# Crystals that contain niobium: Young's modulus, mean nearest-neighbour distance and transverse speed of sound

The table below lists 9 crystals that contain niobium with their Young's modulus, mean nearest-neighbour distance and transverse speed of sound, all of them calculated with SevenNet-0 in SevenNet 0.13.0.

| crystal | structure | Young's modulus (GPa) | mean nearest-neighbour distance (Å) | transverse speed of sound (km/s) |
|---|---|---|---|---|
| Nb2GeO6 | P-3m1 | 205.35 | 2.09 | 3.7 |
| TaNbN2 | Pc | 382.71 | 2.23 | 3.6 |
| YNbO4 | P2/c | 148.32 | 1.99 | 3.2 |
| ZrNb3O8 | P2/m | 155.64 | 2.04 | 3.2 |
| Nb2C | CdI2 type | 165.04 | 2.20 | 2.8 |
| NbCrO4 | Cmcm | 85.85 | 1.89 | 2.7 |
| LaYNb2O8 | C2 | 100.85 | 1.99 | 2.6 |
| Li2Ta3NbAg2O12 | R3 | 116.81 | 2.00 | 2.5 |
| NbV5Pt2 | P-4m2 | 149.12 | 2.40 | 2.3 |

If you run down the column, NbV5Pt2 has the largest mean nearest-neighbour distance at 2.40 Å, and NbCrO4 has the smallest at 1.89 Å. There is a tendency here: where the mean nearest-neighbour distance is larger, the Young's modulus is usually higher too. An exception is NbV5Pt2: its mean nearest-neighbour distance is larger than that of Nb2GeO6 (2.40 Å against 2.09 Å), yet its Young's modulus is lower (149.12 GPa against 205.35 GPa).